**Worked example: mean nearest-neighbour distance and density of crystals that contain nickel**

Using SevenNet 0.13.0 with SevenNet-l3i5, mean nearest-neighbour distance and density were computed for 7 crystals that contain nickel, and these values make up the table below.

```
crystal       structure  mean nearest-neighbour distance (Å)  density (g/cm³)
NiSb3              Im-3                               2.5873              7.1
TlNi2Se2         I4/mmm                               2.5781              7.9
Al3Ni2Cu3Pd4       P3m1                               2.4976              8.4
Ni3Pb2S2           R-3m                               2.3664              8.5
Fe3Co4Ni          P-6m2                               2.4908              8.5
Fe2Ni5             C2/m                               2.4703              8.8
Fe4Co6NiPt         Fmm2                               2.4547             10.0
```

The mean nearest-neighbour distance ranges from 2.3664 Å for Ni3Pb2S2 up to 2.5873 Å for NiSb3. Density and mean nearest-neighbour distance tend to move in opposite directions here, a higher density mostly coming with a smaller mean nearest-neighbour distance. Against the tendency, Fe2Ni5 combines a higher density than Ni3Pb2S2 (8.8 g/cm³ against 8.5 g/cm³) with a mean nearest-neighbour distance that is larger (2.4703 Å against 2.3664 Å).